For 9 crystals that contain tellurium, the minimum direct gaps listed here were obtained from calculations with WC, carried out in FLEUR MaX-R8.1. All structures used here were first relaxed with PBE. The values of mean atomic mass are taken from the formula of each crystal and were not calculated.

| crystal | minimum direct gap (eV) | mean atomic mass (u) |
|---|---|---|
| FeTeSe (Pmn2_1) | 0.54 | 87.47 |
| HgTe (P3_121) | 0.75 | 164.09 |
| PbTe (rock salt) | 0.74 | 167.40 |
| Mg2Cd2TeSe3 (Cm) | 0.89 | 79.74 |
| Na2Te (Pnma) | 1.56 | 57.86 |
| MgTe (NiAs type) | 1.74 | 75.95 |
| Pb5Te4Se (C2/m) | 0.67 | 162.54 |
| Mg4Te3S (P-4m2) | 1.97 | 64.01 |
| MgTe (rock salt) | 2.05 | 75.95 |

The minimum direct gap ranges from 0.54 eV for FeTeSe to 2.05 eV for MgTe (rock salt). Crystals with a higher mean atomic mass tend, on the whole, to have a smaller minimum direct gap. Compare MgTe (rock salt) and Na2Te: the mean atomic mass is higher for MgTe (rock salt) (75.95 u against 57.86 u), whereas the minimum direct gap of MgTe (rock salt) is larger (2.05 eV against 1.56 eV). This does not follow the tendency. Of the crystals listed, 4 contain magnesium. Their mean minimum direct gap is 1.66 eV, compared with 0.85 eV for the others.